For 8 crystals of four elements the calculated minimum direct gap and formation energy are given below. The calculations used PBE and were run in Quantum ESPRESSO. The mean atomic mass column comes from the formulas, not from the calculations.

| crystal | minimum direct gap (eV) | mean atomic mass (u) | formation energy (eV/atom) |
|---|---|---|---|
| ZnCdTeSe (R3m) | 0.623 | 96 | -0.55 |
| Zn4GaInO7 (P6_3/mmc) | 0.972 | 43 | -1.53 |
| Ti2NiPtSn2 (R3m) | 0.988 | 98 | -0.66 |
| Ba4Ti5PbO15 (P4/mmm) | 1.966 | 49 | -2.93 |
| TaNbAg2O6 (C2/c) | 2.218 | 59 | -1.94 |
| ZrHfPb2O6 (R3m) | 3.102 | 78 | -2.53 |
| CaHf2PbO6 (I-42m) | 3.378 | 70 | -2.94 |
| RbLiNb2O6 (R3) | 4.018 | 37 | -2.54 |

On the whole, the minimum direct gap falls as the formation energy rises: where the formation energy is higher, the minimum direct gap is mostly smaller. The tendency does not hold for ZrHfPb2O6 and Ba4Ti5PbO15. Although ZrHfPb2O6 has the higher formation energy, -2.53 eV/atom compared with -2.93 eV/atom, its minimum direct gap of 3.102 eV is larger than the 1.966 eV of Ba4Ti5PbO15. ZnCdTeSe has the highest formation energy here, at -0.55 eV/atom, and CaHf2PbO6 the lowest, at -2.94 eV/atom.